## Table of mean nearest-neighbour distance and work function for films with (001) faces that contain ruthenium

GPAW was used to calculate mean nearest-neighbour distance and work function at the LDA level for 7 films with (001) faces that contain ruthenium, and the table reports the values obtained.

```
crystal,crystal structure,film,mean nearest-neighbour distance (Å),work function (eV)
AlRu(001),P2_13,4.8 Å,2.45,4.547
RuGe(001),P2_13,12.0 Å,2.43,4.865
AlCu2Ru2(001),–,"7 Å, Cu at the surface",2.54,5.134
RhRu2(001),C2/c,8.5 Å,2.55,5.427
Al2CoRu(001),P2_1,4.7 Å,2.37,4.522
Ru(001),fcc,5.6 Å,2.59,5.264
Al3Ru2(001),–,"7 Å, Al at the surface",2.52,3.626
```

The largest work function in the table belongs to RhRu2(001) (5.427 eV), the smallest to Al3Ru2(001) (3.626 eV). On the whole, work function follows mean nearest-neighbour distance. Entries with a larger mean nearest-neighbour distance mostly show a larger work function. Compare Al3Ru2(001) (mean nearest-neighbour distance 2.52 Å, work function 3.626 eV) with RuGe(001) (mean nearest-neighbour distance 2.43 Å, work function 4.865 eV). Here the crystal with the larger mean nearest-neighbour distance has the smaller work function.